This entry gives density of states near the Fermi level and degree of spin polarisation near the Fermi level for 10 crystals of three elements. The values come from WC calculations in Quantum ESPRESSO. Structures were relaxed with PBE before these calculations.

```
crystal   structure  DOS within 0.2 eV of the Fermi level (states/eV per atom)  degree of spin polarisation (%)
MnFeNi2        Pmmm                                                      1.837                              2.5
FeCo2Ni2     I4/mmm                                                      1.106                             70.0
Li2FeTe2      P-4m2                                                      0.982                             96.6
FeCo2Pt2     I4/mmm                                                      0.897                             57.4
Fe5Co4Ni     P4/mmm                                                      0.873                             65.8
VAlBi        P3_112                                                      0.638                             31.4
TiNbO4        I-4m2                                                      0.596                             67.6
FeCoB2       Pmn2_1                                                      0.594                             66.8
Fe2MoB4        Immm                                                      0.549                             64.5
KTiS2          R-3m                                                      0.433                             61.5
```

The density of states near the Fermi level of MnFeNi2 is 1.837 states/eV per atom, the highest here. The density of states near the Fermi level of KTiS2 is 0.433 states/eV per atom, the lowest here. Degree of spin polarisation near the Fermi level says little about density of states near the Fermi level in this set. No clear pattern shows. Split the table by whether the crystals contain nickel. The 3 that do have a mean density of states near the Fermi level of 1.272 states/eV per atom. The others average 0.670 states/eV per atom.